**Table of volume per atom and elastic constant C33 for crystals that contain carbon**

Below are calculated volume per atom and elastic constant C33 for 8 crystals that contain carbon. Method: PET-OMat-S, program: UPET. The mean atomic mass column isn't a calculated result. It follows directly from the formula.

```
crystal             volume per atom (Å³)  C33 (GPa)  mean atomic mass (u)
CrMoC2 (R-3m)                      9.506      371.2                  43.0
Ta4Nb2C3N3 (P-62m)                11.302      721.6                  82.3
Ti2Mo2C3 (R3m)                    11.429      330.4                  46.2
TaV2C2 (P6_3/mmc)                 11.665      389.9                  61.4
Si4PbC5 (I-4m2)                   11.839      314.0                  38.0
VAlSiC (R3m)                      11.959      320.9                  29.5
ZrTaSiC (R3m)                     15.142      268.0                  78.1
NbSi3Ge3C (R3m)                   18.669      165.5                  50.9
```

Ta4Nb2C3N3 has the highest elastic constant C33 in the table at 721.6 GPa, and NbSi3Ge3C the lowest at 165.5 GPa. On the whole, elastic constant C33 goes down as volume per atom goes up: where the volume per atom is larger, the elastic constant C33 tends to be lower. Ta4Nb2C3N3 and CrMoC2 go against this. Ta4Nb2C3N3 has the larger volume per atom of the two (11.302 Å³ against 9.506 Å³), yet its elastic constant C33 is higher: 721.6 GPa against 371.2 GPa. The 4 crystals that contain silicon have a mean elastic constant C33 of 267.1 GPa, the others one of 453.3 GPa. Ta4Nb2C3N3 and Ti2Mo2C3 have nearly the same volume per atom (11.302 Å³ and 11.429 Å³) but clearly different values of elastic constant C33: 721.6 GPa and 330.4 GPa.